**Survey of minimum direct gaps in crystals that contain oxygen**

Using SIESTA with revPBE, we computed the minimum direct gaps for a set of 17 crystals that contain oxygen, listed in the table that follows. Structural relaxation was done in a separate step with PBEsol, ahead of these calculations. The mean atomic mass in the table is not a calculated result but follows directly from each formula. Keep in mind that these calculations say nothing about whether every crystal here can be made. Some are known only on paper.

\begin{tabular}{lrrr}
\hline
crystal & structure & minimum direct gap (eV) & mean atomic mass (u) \\
\hline
Na2LiN3O6 & Imm2 & 2.33 & 15.91 \\
Li2TiO3 & C2/c & 2.55 & 18.29 \\
AlCuC2O6 & R-3 & 1.36 & 21.05 \\
Ti3SiO8 & Cmmm & 1.58 & 24.97 \\
Si2SnO6 & C222 & 3.46 & 30.10 \\
ZrTiO4 & C2/m & 2.96 & 33.85 \\
Zr2TiO6 & I4/mmm & 1.58 & 36.26 \\
HfSiO4 & I4\_1/amd & 5.71 & 45.10 \\
NbSbO4 & Cmmm & 0.49 & 46.44 \\
Lu2Si2O7 & C2/m & 5.00 & 47.10 \\
SnO2 & rutile & 0.84 & 50.24 \\
Hf3SiO8 & Cmmm & 2.85 & 57.63 \\
WO3 & P6/mmm & 1.34 & 57.96 \\
ZrHf3O8 & P-4m2 & 4.35 & 62.89 \\
HfWO5 & I4mm & 1.52 & 63.19 \\
HfO2 & P4\_2/nmc & 4.84 & 70.16 \\
BaHf2PbO6 & P4/mmm & 3.66 & 79.75 \\
\hline
\end{tabular}

The minimum direct gap does not follow the mean atomic mass in any obvious way here. Among these crystals, HfSiO4 has the largest minimum direct gap, at 5.71 eV, while NbSbO4 has the smallest minimum direct gap, at 0.49 eV.